### Table of crystals that contain antimony with volume per atom and Poisson's ratio

The table lists the volume per atom and Poisson's ratio of 13 crystals that contain antimony. All values were calculated with PET-MAD-S 1.6 in UPET.

```
crystal           structure  volume per atom (Å³)  Poisson's ratio
In4GeSb2Se            I-42m                 32.17           0.3169
Al2In4Sb5P             P3m1                 31.45           0.2924
Al3GaInSb5               Cm                 30.40           0.2772
Al5InSb6               Pmm2                 30.37           0.2830
Al3GaBiSb3             Pmm2                 30.07           0.2698
AlSb            zinc blende                 29.56           0.2793
AlGa2InBiSbAs2           Pm                 27.91           0.2637
AlInSbP                  Pm                 27.28           0.2892
Ga2In2SbAs3              Pm                 26.93           0.2722
Ga3Sb2As               Imm2                 26.75           0.2406
GaIn5SbP5              P3m1                 26.14           0.2990
AlIn5SbAs3PN             P1                 25.38           0.2980
Al2InSbP2              P3m1                 25.01           0.2950
```

The highest Poisson's ratio in the table belongs to In4GeSb2Se, at 0.3169. The lowest belongs to Ga3Sb2As, at 0.2406. Compare the volume per atom with the Poisson's ratio. No clear pattern appears. The mean Poisson's ratio is 0.2887 for the 10 crystals that contain indium. It is 0.2632 for the others.